Calculations with PBEsol, run in the unnamed plane-wave code, gave the maximum zone-centre phonon frequency without LO shift, density and minimum optical phonon frequency of 12 crystals of four elements, which are listed in the table.

```
crystal,"max. phonon at Γ, no LO shift (cm⁻¹)",density (g/cm³),min. optical phonon at Γ (cm⁻¹)
LuMg2TaO6 (P4/mmm),846.4,6.22,-324
Nb6AlSnC2 (Fm-3m),663.7,7.65,-82
Ti8Mo4CN3 (P-3m1),653.9,6.63,-77
SrTi2PbO6 (P4mm),768.0,6.73,-68
BaSrZr2O6 (I-42m),785.8,5.92,-57
ZnHgSeS (P3m1),310.2,6.58,18
Ga2InBi2P (P3m1),317.2,6.60,21
Zn2CdSe2S (P3m1),309.9,5.19,41
ZrHf2TiO8 (P-42m),728.5,8.10,101
ZrHfSi2O8 (I-4m2),1000.3,5.80,132
Al2GaInN4 (I-4),704.0,5.19,175
TiAlWMo (P4mm),324.3,9.53,177
```

Of the crystals in the table, TiAlWMo had the highest minimum optical phonon frequency, at 177 cm⁻¹, and LuMg2TaO6 the lowest minimum optical phonon frequency, at −324 cm⁻¹. No clear connection between the maximum zone-centre phonon frequency without LO shift and the minimum optical phonon frequency was found in this set.

In the table of phonon frequencies, negative values were used to mark imaginary frequencies. Any structure with such a value was taken to be unstable in the form given.